**Calculated Poisson's ratio, longitudinal speed of sound and shear modulus of crystals of space group R3m**

In this exercise we examine 9 crystals of space group R3m. The table reports their Poisson's ratio, longitudinal speed of sound and shear modulus, each calculated with PET-OMAD-S as implemented in UPET.

```
crystal     Poisson's ratio  longitudinal speed of sound (km/s)  shear modulus (GPa)
Hg5Se4S                0.38                                2.94                 13.6
Zn3Cd2SeS4             0.33                                4.53                 24.2
SnPbTeSe               0.33                                3.02                 16.9
CdPbSeS                0.32                                3.57                 24.9
NaAsSe2                0.30                                3.85                 19.5
InBP2                  0.28                                5.78                 44.1
GaBP2                  0.25                                7.16                 65.1
AlBP2                  0.25                                8.48                 63.3
GaBSbAs                0.24                                5.02                 48.6
```

- The shear modulus ranges from 13.6 GPa for Hg5Se4S to 65.1 GPa for GaBP2.
- On the whole, crystals with a higher shear modulus also have a higher longitudinal speed of sound.
- The tendency does not hold in every case. Compare CdPbSeS and Zn3Cd2SeS4: the former has the higher shear modulus (24.9 GPa against 24.2 GPa), but its longitudinal speed of sound is lower (3.57 km/s against 4.53 km/s).
- As one element descends its group in the series AlBP2 63.3 GPa, GaBP2 65.1 GPa, InBP2 44.1 GPa, the shear modulus shows no consistent rise or fall.
- Grouping the table, we obtain a mean shear modulus of 19.8 GPa for the 5 crystals that contain selenium and of 55.3 GPa for all others.